The table below lists the density, formation energy and mean nearest-neighbour distance of 18 crystals of space group I4/mmm, calculated with r2SCAN in VASP 6.6.1. I added the mean atomic mass for comparison. It comes from the formula, not from the calculations.

| crystal | density (g/cm³) | mean atomic mass (u) | formation energy (eV/atom) | mean nearest-neighbour distance (Å) |
|---|---|---|---|---|
| SiGe2SnPb8 | 8.6 | 162.47 | 0.1963 | 3.078 |
| HgSb3 | 8.8 | 141.47 | 0.3206 | 3.264 |
| Sr2Bi | 5.4 | 128.07 | -0.9440 | 3.439 |
| InPd3 | 11.2 | 108.52 | -0.4987 | 2.799 |
| ZrHf4N5 | 12.5 | 87.52 | -1.9858 | 2.251 |
| ZrW2N3 | 12.9 | 83.49 | -0.5015 | 2.142 |
| MgHf4ZnI2N6 | 9.1 | 81.53 | -1.3441 | 2.278 |
| InCu2 | 9.1 | 80.64 | 0.0261 | 2.605 |
| Sr2PbO4 | 6.5 | 63.78 | -2.2209 | 2.197 |
| LaNi2P2 | 6.9 | 63.65 | -1.0666 | 2.453 |
| LaNi2Si2 | 6.4 | 62.49 | -0.7887 | 2.501 |
| Nb4CN2 | 8.0 | 58.81 | -1.0083 | 2.150 |
| CsRbK2Nb4O12 | 5.4 | 43.01 | -2.7159 | 2.184 |
| YAl8Cu4 | 4.8 | 43.00 | -0.3446 | 2.614 |
| GeO2 | 2.7 | 34.88 | -1.6674 | 1.719 |
| Mg2CuCl2O2 | 3.3 | 30.72 | -1.6430 | 2.212 |
| VO2 | 2.0 | 27.65 | -2.5526 | 1.768 |
| MgAl2O4 | 3.4 | 20.32 | -2.1355 | 1.752 |

The lowest formation energy belongs to CsRbK2Nb4O12, at -2.7159 eV/atom. The highest belongs to HgSb3, at 0.3206 eV/atom. On the whole, the mean nearest-neighbour distance tends to be larger where the formation energy is higher.

Compare ZrW2N3 and ZrHf4N5: the formation energy is higher for ZrW2N3 (-0.5015 eV/atom, against -1.9858 eV/atom), but the mean nearest-neighbour distance is smaller (2.142 Å, against 2.251 Å). If you separate the 6 crystals that contain oxygen from the others, the mean formation energy comes to -2.1559 eV/atom for them and -0.6616 eV/atom for the rest.

Whether every one of these crystals can be made is not something these calculations can tell us, and a few exist only on paper.